All values below come from r2SCAN calculations in the unnamed code and give the maximum gap near the Fermi level, maximum atomic spin moment and distance to the site's neighbours of 11 point defects in crystals that contain oxygen.

| crystal | crystal structure | defect | max. gap near the Fermi level (eV) | max. spin moment of an atom (μB) | mean distance to neighbours (Å) |
|---|---|---|---|---|---|
| GdTaO4 | C2/c | 6.25% F | 3.924 | 6.92 | 2.080 |
| SrTiO3 | I4/mcm | Rh-doped, cell of 40 atoms | 1.186 | 2.28 | 2.744 |
| HfSiO4 | I4_1/amd | 25% Re | 1.403 | 1.37 | 1.874 |
| SiO2 | rutile | V-doped, cell of 48 atoms | 1.337 | 0.87 | 1.881 |
| TiZnO3 | R-3 | V-doped, cell of 40 atoms | 2.275 | 0.78 | 1.951 |
| HfO2 | P2_1/c | Na-doped, cell of 24 atoms | 3.811 | 0.78 | 2.314 |
| Ba2SnO4 | I4/mmm | P-doped, cell of 35 atoms | 1.459 | 0.46 | 2.403 |
| Hf3Ti3N4O6 | Amm2 | 8.33% Cl | 1.875 | 0.42 | 2.608 |
| SiGe3O8 | C2 | 16.7% Bi | 3.044 | 0.27 | 2.107 |
| CaAl2O4 | P2_1/m | Hg-doped, cell of 56 atoms | 3.527 | 0.26 | 2.149 |
| GeBi2O5 | Cmc2_1 | Sb-doped, cell of 32 atoms | 1.347 | 0.21 | 1.979 |

The maximum gap near the Fermi level is largest for GdTaO4 with 6.25% F, at 3.924 eV, and smallest for Rh-doped SrTiO3, at 1.186 eV. No clear trend links maximum atomic spin moment to maximum gap near the Fermi level in this table.